For each of 7 crystals that contain gallium, the table shows the mean nearest-neighbour distance and band gap. These figures were computed with PBE+D3(BJ), using GPAW 26.7.0.

```
crystal	structure	mean nearest-neighbour distance (Å)	band gap (eV)
GaTlTeSe	P-3m1	2.66	0.0
GaTe	rock salt	2.90	0.0
GaInN2	R3m	2.02	0.1
LuGaAsP	Pmm2	2.50	0.2
GaN	NiAs type	2.15	1.1
GaAlP2	P3m1	2.37	1.5
Ga3AlN4	P3m1	1.94	2.2
```

There is a broad trend in the table. A larger mean nearest-neighbour distance tends to go with a smaller band gap, though not in every case. GaAlP2 and GaInN2 go against this. Although GaAlP2 has the larger mean nearest-neighbour distance of the two (2.37 Å and 2.02 Å), its band gap of 1.5 eV is larger than the 0.1 eV of GaInN2.